## On the formation energy, mean nearest-neighbour distance and density of crystals of space group Pmmm

We calculated the formation energy, mean nearest-neighbour distance and density of 12 crystals of space group Pmmm with PBEsol in VASP. The table reports the results. The mean atomic mass is not a result of the calculations. It follows directly from the formula.

```
crystal      formation energy (eV/atom)  mean atomic mass (u)  mean nearest-neighbour distance (Å)  density (g/cm³)
Pt10Si2SnPb                       -0.47                166.63                                 2.54            17.33
InNiAu2                           -0.10                141.86                                 2.83            14.64
Fe6Co5Pt                          -0.02                 68.73                                 2.43            10.00
Fe2CoNi4Pd                        -0.04                 63.98                                 2.46             9.50
Mn2FeCoNi12                       -0.06                 58.06                                 2.45             9.02
ZrHf2SnO8                         -3.13                 57.91                                 2.08             7.74
SiGeSn2S8                         -0.19                 49.55                                 2.40             3.93
TiNb2WO8                          -2.57                 45.46                                 2.00             6.72
Ti2NbVSi4                         -0.50                 43.99                                 2.54             5.16
TiVSi2                            -0.50                 38.74                                 2.54             4.82
Na6SiTe                           -0.17                 36.70                                 2.90             1.64
TiVO4                             -2.78                 27.13                                 1.92             4.50
```

Of all crystals in the table, Pt10Si2SnPb has the highest density, at 17.33 g/cm³. The lowest density belongs to Na6SiTe, at 1.64 g/cm³. The density and the mean atomic mass mostly rise together in this table. Ti2NbVSi4 and SiGeSn2S8 form an exception. The density of Ti2NbVSi4 (5.16 g/cm³) is higher than that of SiGeSn2S8 (3.93 g/cm³). Even so, the mean atomic mass of Ti2NbVSi4 (43.99 u) is lower than that of SiGeSn2S8 (49.55 u). The lower density of SiGeSn2S8 compared with Ti2NbVSi4 comes from the room its atoms occupy. Its volume per atom is 20.957 Å³, against 14.147 Å³ for Ti2NbVSi4. This outweighs the heavier atoms of SiGeSn2S8. A mean density of 11.05 g/cm³ holds for the 3 crystals that contain nickel. The rest have a mean of 6.87 g/cm³.

The calculations leave open whether each of these crystals can be made. Some exist only as proposals on paper.